### Computed band gap, electron affinity and surface energy for films with (010) faces that contain nitrogen

Below are calculated band gap, electron affinity and surface energy for 15 films with (010) faces that contain nitrogen. The values come from PBEsol calculations run in VASP 6.6.1.

```
crystal         crystal structure    film  band gap (eV)  electron affinity (eV)  surface energy (J/m²)
Si2SnN4(010)               P2_1/m   7.6 Å           0.17                   5.498                  2.065
AlGa2B3N6(010)                 Cm   4.3 Å           0.59                   4.394                  1.507
Sc4InN5(010)                 Immm   9.0 Å           0.66                   3.280                  1.208
Si2GeN4(010)               P2_1/m   4.5 Å           0.70                   5.245                  2.752
B4PN3(010)                     Cm   6.5 Å           0.77                   4.317                  0.985
NbNO(010)                  P2_1/c   7.5 Å           0.87                   2.269                  2.928
Sc3In2N5(010)                Immm   6.8 Å           1.21                   2.829                  1.115
InAlN2(010)                Pna2_1  13.3 Å           1.32                   4.306                  1.879
ScAlN2(010)                  Pmmn   4.4 Å           1.42                   2.496                  1.159
SrSiN2(010)                P2_1/c   3.6 Å           1.55                   1.705                  1.467
ScGaN2(010)                Pmc2_1  17.8 Å           1.75                   2.136                  1.758
TiSiN2O(010)                   Cc  11.6 Å           1.86                   3.368                  1.609
Ti2N2O(010)                Cmc2_1   9.0 Å           2.05                   2.649                  1.422
Ge2N2O(010)                    Cc   5.4 Å           2.46                   4.333                  1.101
ScAl3N4(010)                   Cm   8.0 Å           2.48                   2.489                  1.879
```

In this set, knowing the band gap gives no useful indication of the surface energy.